Crystals of space group C2/m: band gap and effective hole mass

Calculated band gap and effective hole mass of 16 crystals of space group C2/m are given below. Method: LDA. Program: GPAW. As is usual for LDA, the band gaps here are likely smaller than measured ones. These calculations do not show whether all of these crystals can be made. Some exist only on paper.

\begin{tabular}{lrr}
\hline
crystal & band gap (eV) & hole mass (mₑ) \\
\hline
SrCaMg4Sb4 & 0.8 & 0.215 \\
Na3Lu2YS6 & 1.9 & 0.480 \\
Ti3SnO8 & 1.7 & 2.221 \\
Ca2MgC3N6 & 3.5 & 0.926 \\
Si3GeO8 & 4.1 & 1.236 \\
Na2LiY3S6 & 2.0 & 0.640 \\
BaSr3Li4P4 & 1.0 & 0.238 \\
Sc2AlIn3N6 & 2.2 & 0.475 \\
Na3LuY2S6 & 2.0 & 0.503 \\
Al2O3 & 4.8 & 3.897 \\
Li5AgCl6 & 3.5 & 1.605 \\
BaMg2BiAs & 0.6 & 0.174 \\
ZrHf3O8 & 3.8 & 1.921 \\
SrCaCd4P4 & 0.8 & 0.163 \\
CaMg2C3N6 & 3.6 & 1.030 \\
SiGe2SnO8 & 2.2 & 1.332 \\
\hline
\end{tabular}

In most cases, the larger the band gap, the larger the effective hole mass. Compare Ca2MgC3N6 and Ti3SnO8: band gap 3.5 eV against 1.7 eV, effective hole mass 0.926 mₑ against 2.221 mₑ. Here the larger band gap comes with an effective hole mass that is smaller. Of the crystals listed, Al2O3 has the largest effective hole mass and SrCaCd4P4 the smallest. Of the crystals listed, 5 contain oxygen. Their mean effective hole mass is 2.121 mₑ, against 0.586 mₑ for the others.